A table of longitudinal speed of sound, elastic constant C12, shear modulus and formation energy for crystals that contain strontium

All values in the table are calculated results: the longitudinal speed of sound, elastic constant C12, shear modulus and formation energy of 10 crystals that contain strontium, obtained with SevenNet-l3i5 in SevenNet 0.13.0.

| crystal | structure | longitudinal speed of sound (km/s) | C12 (GPa) | shear modulus (GPa) | formation energy (eV/atom) |
|---|---|---|---|---|---|
| Sr4Al3GaGe4 | P-6m2 | 4.1 | 40 | 22.82 | −0.49 |
| SrBi2O6 | P-31m | 4.0 | 73 | 30.97 | −1.37 |
| BaSrRu2O6 | P4/mmm | 6.0 | 123 | 62.04 | −1.72 |
| Sr2Cu2SeSF2 | P4mm | 4.3 | 30 | 26.46 | −2.07 |
| SrAl2Ge2O8 | P-3 | 6.0 | 71 | 34.58 | −2.47 |
| Sr3HfTi2O9 | P-3m1 | 7.0 | 100 | 95.07 | −3.21 |
| BaSrHf2O6 | Fm-3m | 6.1 | 80 | 97.89 | −3.37 |
| BaSr2Hf3O9 | P4/mmm | 6.2 | 80 | 96.60 | −3.37 |
| Ba2SrHf3O9 | P4/mmm | 6.1 | 82 | 96.99 | −3.38 |
| SrCa2F6 | P-3m1 | 5.9 | 53 | 33.44 | −3.97 |

When we compare the shear modulus with the elastic constant C12, we see that a higher shear modulus usually comes with a higher elastic constant C12. One case that goes against this is BaSrHf2O6 compared with BaSrRu2O6. With a shear modulus of 97.89 GPa against 62.04 GPa, BaSrHf2O6 has the higher shear modulus, but its elastic constant C12 of 80 GPa is lower than the 123 GPa of BaSrRu2O6. The highest elastic constant C12 we found belongs to BaSrRu2O6, at 123 GPa. The lowest belongs to Sr2Cu2SeSF2, at 30 GPa.